Data for crystals of space group R3m: elastic constant C13, mean nearest-neighbour distance and Poisson's ratio

This table holds calculated elastic constant C13, mean nearest-neighbour distance and Poisson's ratio for 8 crystals of space group R3m. I ran the calculations in VASP 6.6.1 at the PBE+D3(BJ) level.

<table>
<tr><th>crystal</th><th>C13 (GPa)</th><th>mean nearest-neighbour distance (Å)</th><th>Poisson's ratio</th></tr>
<tr><td>AsPTe2Se</td><td>26.19</td><td>2.7425</td><td>0.22</td></tr>
<tr><td>As2Te2Se</td><td>35.80</td><td>2.7818</td><td>0.24</td></tr>
<tr><td>LaYGeI2</td><td>12.28</td><td>3.0569</td><td>0.25</td></tr>
<tr><td>LuTlPI</td><td>11.09</td><td>2.8594</td><td>0.25</td></tr>
<tr><td>InS</td><td>13.71</td><td>2.5331</td><td>0.26</td></tr>
<tr><td>GaInSe3</td><td>15.67</td><td>2.5159</td><td>0.29</td></tr>
<tr><td>CdSnS2</td><td>16.15</td><td>2.5467</td><td>0.33</td></tr>
<tr><td>NbSbN2Cl2</td><td>29.38</td><td>2.3163</td><td>0.33</td></tr>
</table>

The mean nearest-neighbour distance and the Poisson's ratio tend to move in opposite directions, with some exceptions. One deviation concerns LaYGeI2 and AsPTe2Se: with 3.0569 Å against 2.7425 Å, LaYGeI2 has the larger mean nearest-neighbour distance, yet its Poisson's ratio, 0.25, is higher than the 0.22 of AsPTe2Se. The Poisson's ratio of InS is 0.26 and that of CdSnS2 is 0.33, although the mean nearest-neighbour distance of the two hardly differs (2.5331 Å and 2.5467 Å). In this table the largest mean nearest-neighbour distance belongs to LaYGeI2, with 3.0569 Å, and the smallest mean nearest-neighbour distance to NbSbN2Cl2, with 2.3163 Å.